All values in the following table come from PET-OMat-S calculations in UPET 0.3.1 and give the elastic constant C44, shear modulus and minimum optical phonon frequency of 12 crystals that contain titanium.

| crystal | C44 (GPa) | shear modulus (GPa) | min. optical phonon at Γ (cm⁻¹) |
|---|---|---|---|
| Ti2CuPt (P4/mmm) | 60.51 | 31.8 | 97.39 |
| TiAl5Cu (P4/mmm) | 47.33 | 43.1 | 141.04 |
| TiAl2Pt3 (P-3m1) | 33.40 | 49.4 | 76.34 |
| TiMo3 (P4/mmm) | 31.71 | 49.5 | 173.64 |
| Ti2CuIr (P4/mmm) | 83.67 | 54.9 | 98.94 |
| TiAl2Ni3 (P-3m1) | 53.87 | 58.8 | 97.20 |
| TiAl2Co3 (P-3m1) | 62.89 | 71.7 | 194.31 |
| TiTaNb2N4 (P4/mmm) | 51.08 | 97.5 | -194.17 |
| Zr2TiTaN4 (P4/mmm) | 94.86 | 128.6 | 88.95 |
| Hf4TiNbN6 (P3m1) | 173.56 | 136.8 | 70.13 |
| ZrHfTiN3 (P3m1) | 168.34 | 143.4 | 118.29 |
| TiTa2Nb2WN6 (P-6) | 165.61 | 156.0 | 154.12 |

- No clear trend links the minimum optical phonon frequency to the elastic constant C44 in the data shown here.
- Looking at the minimum optical phonon frequency, the values span from -194.17 cm⁻¹ for TiTaNb2N4 to 194.31 cm⁻¹ for TiAl2Co3.
- For the 3 crystals that contain niobium, the minimum optical phonon frequency averages 10.03 cm⁻¹, whereas the other crystals come to 120.68 cm⁻¹ on average.

The phonon frequencies below follow the usual convention of writing imaginary values as negative ones, which means that a structure with a negative entry is not stable in this form.